The table lists the calculated mean nearest-neighbour distance and density of states near the Fermi level of 7 crystals that contain arsenic. All values were obtained with PBEsol in GPAW 26.7.0.

```
crystal            mean nearest-neighbour distance (Å)  DOS within 0.2 eV of the Fermi level (states/eV per atom)
ZnGeAs2 (R3m)                                    2.416                                                      0.158
BaRh2As2 (I4/mmm)                                2.634                                                      0.654
HfAs (rock salt)                                 2.683                                                      0.448
Cu6AsP3 (R-3m)                                   2.307                                                      0.603
Mg3Cu3As4 (P-43m)                                2.492                                                      0.431
AlInAs2 (Amm2)                                   2.720                                                      0.511
Ga3Sb2As (P3m1)                                  2.553                                                      0.031
```

For the crystals in the table, the mean nearest-neighbour distance gives no clear indication of the density of states near the Fermi level. Of the crystals listed, AlInAs2 has the largest mean nearest-neighbour distance (2.720 Å) and Cu6AsP3 the smallest mean nearest-neighbour distance (2.307 Å).